For 7 crystals of space group I222, the table gives density, volume per atom and lattice parameter b as calculated with r2SCAN in GPAW. The mean atomic mass needs no calculation of the crystal, since the formula fixes it.

\begin{tabular}{lrrrr}
\hline
crystal & density (g/cm³) & mean atomic mass (u) & volume per atom (Å³) & b (Å) \\
\hline
GaInTe2 & 5.9 & 109.94 & 30.7 & 8.3433 \\
AlGaIn2Se4 & 5.1 & 80.28 & 26.1 & 7.9644 \\
InTlS2 & 6.1 & 95.83 & 26.0 & 7.8331 \\
GaInSe2 & 5.5 & 85.62 & 25.9 & 7.9204 \\
GaTlS2 & 5.8 & 84.56 & 24.0 & 7.5866 \\
GaInS2 & 4.4 & 62.17 & 23.3 & 7.6560 \\
HfTa4NbSi12 & 8.3 & 74.01 & 14.7 & 8.3259 \\
\hline
\end{tabular}

Of the crystals in the table, GaInTe2 has the largest volume per atom, 30.7 Å³, and HfTa4NbSi12 the smallest volume per atom, 14.7 Å³. On the whole, the crystals with a higher mean atomic mass are also those with a larger volume per atom, with some exceptions.

GaInSe2 runs against this: its mean atomic mass is higher than that of AlGaIn2Se4 (85.62 u against 80.28 u), yet its volume per atom, 25.9 Å³, is smaller than the 26.1 Å³ of AlGaIn2Se4. In the series GaInS2 23.3 Å³, GaInSe2 25.9 Å³, GaInTe2 30.7 Å³, one element is replaced by the next one down its group each time, and the volume per atom increases at each step.